Consider the 15 crystals of three elements in the table below, whose Debye temperature and mean nearest-neighbour distance have been obtained from PET-OMat-S calculations run in UPET 0.3.1.

```
crystal,elastic Debye temperature (K),mean nearest-neighbour distance (Å)
Ni2BiBr (P-4m2),142,2.469
ThPt2Ge2 (P4/nmm),168,2.661
La2CuAg (P4/mmm),182,3.207
GeSn3C2 (Cm),334,2.296
Co2CuAg (P3m1),339,2.502
MgFePd (Imma),346,2.636
VSnS4 (Cmmm),354,2.406
TaVGe4 (Pmc2_1),396,2.618
CoNiCu2 (Imm2),405,2.484
HfCuN2 (I4_1/amd),415,2.135
Co2Ni3Si10 (Immm),450,2.311
V3Ga3N8 (Pm),459,1.835
TiSnO4 (P-42_1m),584,1.985
TiSnO4 (Cmmm),602,2.002
NbV3O8 (Cmmm),679,1.965
```

If we order the crystals by Debye temperature, the mean nearest-neighbour distance mostly decreases along the list, so a higher Debye temperature tends to come with a smaller mean nearest-neighbour distance. One exception is MgFePd compared with Ni2BiBr. Its Debye temperature of 346 K exceeds the 142 K of Ni2BiBr, while its mean nearest-neighbour distance of 2.636 Å is larger than the 2.469 Å of Ni2BiBr. The same kind of reversal occurs for TaVGe4 relative to GeSn3C2. Here TaVGe4 is the crystal with the higher Debye temperature, 396 K as opposed to 334 K, while its mean nearest-neighbour distance turns out to be larger than that of GeSn3C2 (2.618 Å against 2.296 Å).